Sheets that contain tellurium: calculated mean nearest-neighbour distance, work function and density of states near the Fermi level

The table lists the mean nearest-neighbour distance, work function and density of states near the Fermi level of 6 sheets that contain tellurium, calculated with LDA in Quantum ESPRESSO 7.5.

```
crystal          form  mean nearest-neighbour distance (Å)  work function (eV)  DOS within 0.2 eV of the Fermi level (states/eV per atom)
In2Te3   single layer                                 2.89                5.49                                                       0.41
ZrTe2        2 layers                                 2.86                5.13                                                       0.32
NbTe2    single layer                                 2.77                5.22                                                       1.14
TaTe2    single layer                                 2.77                5.12                                                       1.01
ReTe2    single layer                                 2.67                3.97                                                       0.79
VTe2     single layer                                 2.65                4.86                                                       0.83
```

- Where the work function is larger, the mean nearest-neighbour distance is usually larger too, although the relation is not strict.
- NbTe2 and ZrTe2 run against this trend. The work function of NbTe2 is larger (5.22 eV versus 5.13 eV), while its mean nearest-neighbour distance is smaller (2.77 Å versus 2.86 Å).
- In terms of mean nearest-neighbour distance, In2Te3 comes top with 2.89 Å and VTe2 bottom with 2.65 Å.